Computed density, mean nearest-neighbour distance and minimum direct gap for crystals that contain sodium

For 7 crystals that contain sodium, the following table gives the density, mean nearest-neighbour distance and minimum direct gap as calculated with r2SCAN+D4 in VASP.

| crystal | structure | density (g/cm³) | mean nearest-neighbour distance (Å) | minimum direct gap (eV) |
|---|---|---|---|---|
| NaMgSb | P4/nmm | 3.5 | 2.983 | 1.6 |
| NaAuC2N2 | R-3 | 4.5 | 1.521 | 1.6 |
| NaHO | P4/nmm | 2.2 | 1.420 | 4.3 |
| NaHO | Cmcm | 2.2 | 1.402 | 3.8 |
| Na2Se | antifluorite | 2.7 | 2.928 | 2.7 |
| NaCl | rock salt | 2.3 | 2.777 | 6.1 |
| NaHO | P2_1/m | 2.2 | 1.402 | 3.8 |

On the whole, crystals with a larger mean nearest-neighbour distance also have a higher density, though not every pair follows this. Not every crystal fits, though. Na2Se has a larger mean nearest-neighbour distance than NaAuC2N2 (2.928 Å against 1.521 Å), yet a lower density (2.7 g/cm³ against 4.5 g/cm³).